This table gives calculated maximum gap near the Fermi level and substitution energy for 6 gallium-doped crystals that contain carbon. The method is r2SCAN, and the calculations were done in GPAW.

| crystal | crystal structure | defect | max. gap near the Fermi level (eV) | substitution energy (eV) |
|---|---|---|---|---|
| ZrSiC2 | R3m | Ga-doped, cell of 28 atoms | 1.3 | 1.55 |
| Si7Ge6C | R3 | Ga-doped, cell of 28 atoms | 0.6 | 0.53 |
| Si4SnC5 | P3m1 | Ga-doped, cell of 40 atoms | 1.6 | 1.98 |
| TiSiC2 | P6_3mc | Ga-doped, cell of 32 atoms | 1.2 | 2.19 |
| SnC | zinc blende | Ga-doped, cell of 32 atoms | 1.1 | 0.18 |
| SiC | P6_3mc | Ga-doped, cell of 32 atoms | 2.3 | 2.65 |

In most pairs of crystals, the one with the higher substitution energy also has the larger maximum gap near the Fermi level. Compare Ga-doped Si7Ge6C with Ga-doped SnC. With 0.53 eV against 0.18 eV, Ga-doped Si7Ge6C has the higher substitution energy. Its maximum gap near the Fermi level, however, is smaller, at 0.6 eV against 1.1 eV. Ga-doped SiC has the highest substitution energy in the table, 2.65 eV. The lowest substitution energy belongs to Ga-doped SnC, at 0.18 eV. The defects are neutral. Their energies are for atoms exchanged with the pure elements.